The table lists 11 point defects in crystals that contain oxygen with their maximum atomic spin moment and gap between filled and empty levels. All values were calculated with HSE06 in the unnamed code. Relaxation of the structures was done earlier, with r2SCAN.

| crystal | crystal structure | defect | max. spin moment of an atom (μB) | gap between filled and empty levels (eV) |
|---|---|---|---|---|
| ThHf2O6 | P-31m | 2.78% N | 0.66 | 2.85 |
| CaV2O5 | Pmmn | Cr-doped, cell of 32 atoms | 1.67 | 2.18 |
| Y2Ti2O7 | Fd-3m | P-doped, cell of 44 atoms | 0.37 | 1.81 |
| CoMoTeO6 | – | O vacancy (1-fold site), sheet, cell of 35 atoms | 2.70 | 1.79 |
| YAlO3 | R32 | Ge-doped, cell of 40 atoms | 0.19 | 1.43 |
| BaTe2O6 | Cmcm | K-doped, cell of 36 atoms | 0.15 | 1.29 |
| ZrO2 | Pca2_1 | 12.5% Cd | 0.54 | 0.97 |
| ZrHfTi2O8 | Cm | Al-doped, cell of 36 atoms | 0.28 | 0.46 |
| NiMoO4 | P2/c | Ga-doped, cell of 24 atoms | 1.73 | 0.26 |
| Ta2O5 | Cmmm | Y-doped, cell of 28 atoms | 0.56 | 0.18 |
| WO3 | P4/nmm | W vacancy, cell of 31 atoms | 2.16 | 0.00 |

The maximum atomic spin moment does not follow the gap between filled and empty levels in any clear way here. At the top of the range in gap between filled and empty levels is ThHf2O6 with 2.78% N, with 2.85 eV. At the bottom is the W vacancy in WO3, with 0.00 eV. With almost equal gaps between filled and empty levels (1.81 eV and 1.79 eV), P-doped Y2Ti2O7 and the O vacancy in CoMoTeO6 still differ clearly in maximum atomic spin moment: 0.37 μB against 2.70 μB.